# Poisson's ratio, elastic constant C13, maximum zone-centre phonon frequency without LO shift and elastic constant C33 computed for crystals that contain cadmium

The table lists Poisson's ratio, elastic constant C13, maximum zone-centre phonon frequency without LO shift and elastic constant C33 for 9 crystals that contain cadmium, calculated with MACE-MPA-0 in MACE 0.3.16.

```
crystal,Poisson's ratio,C13 (GPa),"max. phonon at Γ, no LO shift (cm⁻¹)",C33 (GPa)
CdFeCo2 (P4/mmm),0.2952,120,217.58,161.1
HfCd2SnO6 (P4/m),0.3081,113,718.18,399.0
Mg2ZnCdO4 (P4mm),0.3247,110,531.39,103.8
Mg4CdO5 (R-3m),0.2486,76,573.55,293.7
CdCuO2 (R3m),0.4152,73,462.49,175.9
Cd2SiSnO6 (R3),0.3385,70,652.49,188.1
ZnCdSn2Sb4 (I-4),0.3591,37,171.81,54.8
Cd3HgSeS3 (P3m1),0.3606,32,266.69,81.6
CdPbTeSe (R3m),0.3256,26,118.05,53.1
```

The maximum zone-centre phonon frequency without LO shift ranges from 118.05 cm⁻¹ for CdPbTeSe to 718.18 cm⁻¹ for HfCd2SnO6. The maximum zone-centre phonon frequency without LO shift and the elastic constant C33 tend to increase together across the table. The trend breaks for Mg2ZnCdO4 and CdFeCo2. Although the maximum zone-centre phonon frequency without LO shift of Mg2ZnCdO4 is higher, at 531.39 cm⁻¹ against 217.58 cm⁻¹, its elastic constant C33 of 103.8 GPa is lower than the 161.1 GPa of CdFeCo2. Averaged over the 5 crystals that contain oxygen, the maximum zone-centre phonon frequency without LO shift is 587.62 cm⁻¹. The remaining entries average 193.53 cm⁻¹.